For 8 crystals of space group Amm2 that contain iron, the density of states near the Fermi level and net spin moment per atom were computed with PBEsol, using SIESTA 5.4.2. The results are given in the table. The mean atomic mass in the table is not a result of the calculations. It follows directly from the formula.

```json
[
  {"crystal": "Fe2Co2NiPt", "DOS within 0.2 eV of the Fermi level (states/eV per atom)": 0.9, "net moment per atom (μB)": 1.61, "mean atomic mass (u)": 80.55},
  {"crystal": "Fe6CoNi", "DOS within 0.2 eV of the Fermi level (states/eV per atom)": 0.8, "net moment per atom (μB)": 2.22, "mean atomic mass (u)": 56.59},
  {"crystal": "MnFe5Co2Pd2", "DOS within 0.2 eV of the Fermi level (states/eV per atom)": 0.9, "net moment per atom (μB)": 1.87, "mean atomic mass (u)": 66.49},
  {"crystal": "Fe4CoNiPt2", "DOS within 0.2 eV of the Fermi level (states/eV per atom)": 1.0, "net moment per atom (μB)": 1.70, "mean atomic mass (u)": 91.40},
  {"crystal": "Fe6CoPd", "DOS within 0.2 eV of the Fermi level (states/eV per atom)": 0.7, "net moment per atom (μB)": 2.25, "mean atomic mass (u)": 62.55},
  {"crystal": "Fe6CoPt", "DOS within 0.2 eV of the Fermi level (states/eV per atom)": 0.6, "net moment per atom (μB)": 2.27, "mean atomic mass (u)": 73.64},
  {"crystal": "Cr3Ga2Fe3", "DOS within 0.2 eV of the Fermi level (states/eV per atom)": 0.9, "net moment per atom (μB)": 0.69, "mean atomic mass (u)": 57.87},
  {"crystal": "Fe5Co2NiPd2", "DOS within 0.2 eV of the Fermi level (states/eV per atom)": 0.8, "net moment per atom (μB)": 1.88, "mean atomic mass (u)": 66.86}
]
```

Crystals with a larger net spin moment per atom mostly have a lower density of states near the Fermi level, though this is a tendency and not a strict rule. Compare Fe4CoNiPt2 with Cr3Ga2Fe3. Although Fe4CoNiPt2 has the larger net spin moment per atom (1.70 μB versus 0.69 μB), its density of states near the Fermi level of 1.0 states/eV per atom is higher than the 0.9 states/eV per atom of Cr3Ga2Fe3. The net spin moment per atom is largest for Fe6CoPt (2.27 μB) and smallest for Cr3Ga2Fe3 (0.69 μB). The series Fe6CoNi 2.22 μB, Fe6CoPd 2.25 μB, Fe6CoPt 2.27 μB replaces one element by the next one down its group each time. The net spin moment per atom goes up at each step.

Whether all of these crystals can be made is not something these calculations show, and some of them exist only on paper.